### Results for films with (100) faces (net spin moment per atom and density of states near the Fermi level)

Here are 12 films with (100) faces. For each I give the net spin moment per atom and density of states near the Fermi level as I calculated them at the PBEsol level with GPAW 26.7.0 with local orbitals.

```
crystal	crystal structure	film	net moment per atom (μB)	DOS within 0.2 eV of the Fermi level (states/eV per atom)
CaFe2AsP(100)	I4mm	3.9 Å	0.65	1.0
TiRuO4(100)	Cmmm	6.5 Å	0.00	0.7
InCo2Sb(100)	P2_1	4.9 Å	0.60	1.2
FeCo4(100)	C2/m	3.6 Å	2.01	1.2
CuSnO2(100)	I4mm	3.8 Å	0.00	0.2
AlCo2Pt(100)	I4/mmm	9.1 Å	0.70	1.2
FeCo(100)	Cmmm	5.6 Å	2.26	1.1
CoRuSi2(100)	P2_1	9.1 Å	0.00	0.5
TiVSiGe(100)	–	7 Å, V at the surface	0.26	0.8
CaMnSn(100)	P4/nmm	4.4 Å	1.29	1.2
CoCu4(100)	C2/m	7.3 Å	0.32	0.8
CoCu(100)	P4/nmm	7.1 Å	0.84	0.9
```

As far as I can see, net spin moment per atom and density of states near the Fermi level tend to rise together here. Compare CoCu(100) with InCo2Sb(100). The net spin moment per atom of CoCu(100) is 0.84 μB, that of InCo2Sb(100) 0.60 μB, but the density of states near the Fermi level of CoCu(100), 0.9 states/eV per atom, is lower than that of InCo2Sb(100), 1.2 states/eV per atom. For the 3 crystals that contain copper I get a mean density of states near the Fermi level of 0.6 states/eV per atom, against 1.0 states/eV per atom for all the others.